### Density of states near the Fermi level, lattice parameter c, volume per atom and lattice parameter b of crystals of space group P2/m that contain tin

This covers 6 crystals of space group P2/m that contain tin. For each one the table gives density of states near the Fermi level, lattice parameter c, volume per atom and lattice parameter b, calculated with r2SCAN in GPAW.

| crystal | DOS within 0.2 eV of the Fermi level (states/eV per atom) | c (Å) | volume per atom (Å³) | b (Å) |
|---|---|---|---|---|
| CoNiAu2Sn4 | 0.4 | 7.1147 | 19.4 | 4.12 |
| Au3PdSn4 | 0.3 | 7.3629 | 22.2 | 4.27 |
| CuAu3Sn4 | 0.3 | 7.4262 | 22.0 | 4.32 |
| InAu2PdSn4 | 0.4 | 7.7628 | 23.7 | 4.36 |
| InCuAu2Sn4 | 0.4 | 7.7613 | 23.3 | 4.38 |
| InAgAu2Sn4 | 0.4 | 7.8848 | 24.4 | 4.41 |

CoNiAu2Sn4 has the smallest lattice parameter b here, 4.12 Å. At the other end is InAgAu2Sn4, with 4.41 Å. There is a rough trend. A larger lattice parameter b mostly comes with a larger lattice parameter c. Compare InCuAu2Sn4 with InAu2PdSn4. InCuAu2Sn4 has a larger lattice parameter b (4.38 Å against 4.36 Å). Its lattice parameter c, though, is smaller: 7.7613 Å against 7.7628 Å.